Here you find 10 elemental crystals, each with its density of states near the Fermi level and Fermi velocity. These numbers come from LDA calculations run in FLEUR. The atomic positions and cell shapes were relaxed with PBEsol first.

| crystal | DOS within 0.2 eV of the Fermi level (states/eV per atom) | mean Fermi velocity (×10⁵ m/s) |
|---|---|---|
| Pd (R-3m) | 2.2 | 2.37 |
| Ru (bcc) | 1.9 | 3.84 |
| Sc (fcc) | 1.8 | 2.75 |
| La (fcc) | 1.8 | 4.64 |
| W (fcc) | 1.2 | 5.05 |
| K (fcc) | 0.8 | 8.02 |
| K (hcp) | 0.7 | 7.79 |
| Sb (hcp) | 0.7 | 11.05 |
| Ag (P6_3/mmc) | 0.3 | 13.65 |
| Ag (P6/mmm) | 0.3 | 12.96 |

The Fermi velocity and the density of states near the Fermi level tend to move in opposite directions: where the Fermi velocity is higher, the density of states near the Fermi level is usually lower. This does not hold for Ru and Sc. The Fermi velocity of Ru is higher (3.84 ×10⁵ m/s against 2.75 ×10⁵ m/s), but its density of states near the Fermi level of 1.9 states/eV per atom is higher than the 1.8 states/eV per atom of Sc.